# Notes on effective hole mass and band gap in sheets that contain sulfur

For each of 7 sheets that contain sulfur, the effective hole mass and band gap were calculated with r2SCAN+rVV10, using VASP 6.6.1, and are entered in the table. The crystal structures used here come from relaxations done with r2SCAN+D3(BJ).

```
crystal          form  hole mass (mₑ)  band gap (eV)
WS2          4 layers           0.671          1.260
Ga4SeS3      2 layers           3.833          2.352
W2SeS3       2 layers           1.017          1.495
InS          3 layers           7.689          1.639
Hf2Sn2Se5S3  2 layers           0.353          1.103
Hf2Se3S      3 layers           0.210          0.861
PtSn2S6      2 layers           0.505          1.705
```

Of all entries, InS shows the largest effective hole mass (7.689 mₑ) and Hf2Se3S the smallest (0.210 mₑ). Where the band gap is larger, the effective hole mass tends to be larger as well. PtSn2S6 goes against this: its band gap is larger than that of W2SeS3 (1.705 eV against 1.495 eV), yet its effective hole mass of 0.505 mₑ is smaller than the 1.017 mₑ of W2SeS3.